### Calculated defect formation energy, outward shift of the neighbours and maximum shift of a host atom, antimony vacancies in crystals that contain antimony

Calculations with PET-MAD-S 1.6 in UPET gave the defect formation energy, outward shift of the neighbours and maximum shift of a host atom of 13 antimony vacancies in crystals that contain antimony, which are listed in the table.

| crystal | crystal structure | defect | defect formation energy (eV) | mean outward shift of neighbours (Å) | max. shift of a host atom (Å) |
|---|---|---|---|---|---|
| Nb6BiSb | Pm-3 | Sb vacancy, cell of 31 atoms | 4.94 | 0.0 | 0.046 |
| YSb | rock salt | Sb vacancy, cell of 31 atoms | 0.61 | 0.1 | 0.060 |
| Sb4Te5Se | Cm | Sb vacancy (site 3 of 4), cell of 29 atoms | 1.30 | 0.0 | 0.211 |
| IrSb3 | Im-3 | Sb vacancy, cell of 31 atoms | 3.49 | 0.1 | 0.365 |
| InSb | zinc blende | Sb vacancy, cell of 31 atoms | 2.28 | -0.4 | 0.438 |
| BiSb7 | R3m | Sb vacancy (site 1 of 3), cell of 31 atoms | 1.52 | -0.3 | 0.449 |
| ZnGeSb2 | I-42d | Sb vacancy, cell of 31 atoms | 1.94 | 0.0 | 0.475 |
| GaSb | I-4m2 | Sb vacancy, +3% biaxial strain in the (001) plane, cell of 31 atoms | 3.08 | -0.1 | 0.581 |
| AlGaSbAs | R3m | Sb vacancy, cell of 27 atoms | 2.91 | -0.3 | 0.590 |
| InAlSb2 | P-4m2 | Sb vacancy, cell of 31 atoms | 2.81 | 0.0 | 0.693 |
| AlGa4Sb4P | Cm | Sb vacancy (site 3 of 4), cell of 29 atoms | 3.19 | -0.1 | 0.739 |
| AlGa3InSb5 | Imm2 | Sb vacancy (site 3 of 5), cell of 29 atoms | 3.27 | 0.0 | 0.902 |
| AlInSbP | R3m | Sb vacancy, cell of 27 atoms | -0.09 | -0.2 | 1.061 |

The defect formation energy ranged from -0.09 eV for the Sb vacancy in AlInSbP to 4.94 eV for the Sb vacancy in Nb6BiSb. No clear connection between the outward shift of the neighbours and the defect formation energy appeared in these data.

Only neutral defects were considered, and each energy assumes that atoms were exchanged with the pure elements.